Table of Poisson's ratio and mean nearest-neighbour distance for crystals that contain indium

Below are the Poisson's ratio and mean nearest-neighbour distance of 12 crystals that contain indium. None of these numbers are measured. They come from PBE calculations done in VASP.

| crystal | Poisson's ratio | mean nearest-neighbour distance (Å) |
|---|---|---|
| InBi (zinc blende) | 0.3085 | 2.968 |
| ScInAg2 (Heusler) | 0.3640 | 2.946 |
| InAs (rock salt) | 0.3210 | 2.877 |
| AlInAu (half-Heusler) | 0.3642 | 2.757 |
| In3AsP2 (I-4m2) | 0.2773 | 2.603 |
| AlIn2AsP2 (P3m1) | 0.2698 | 2.518 |
| Al3InSbAsP2 (Pmm2) | 0.2636 | 2.475 |
| In3AsPN (Cm) | 0.2967 | 2.346 |
| Zr3InN4 (Pm-3m) | 0.2982 | 2.322 |
| YAl2InO6 (R3) | 0.3092 | 1.998 |
| AlInO3 (R3m) | 0.2964 | 1.956 |
| InCu7O4 (C2/m) | 0.4522 | 1.912 |

Of all the entries, InBi comes out with the largest mean nearest-neighbour distance (2.968 Å) and InCu7O4 with the smallest (1.912 Å). The mean nearest-neighbour distance does not say much about the Poisson's ratio here. The two do not follow any clear pattern. It is worth remembering that a calculation of this type cannot say whether a crystal can be made. Some of the ones listed here exist only on paper.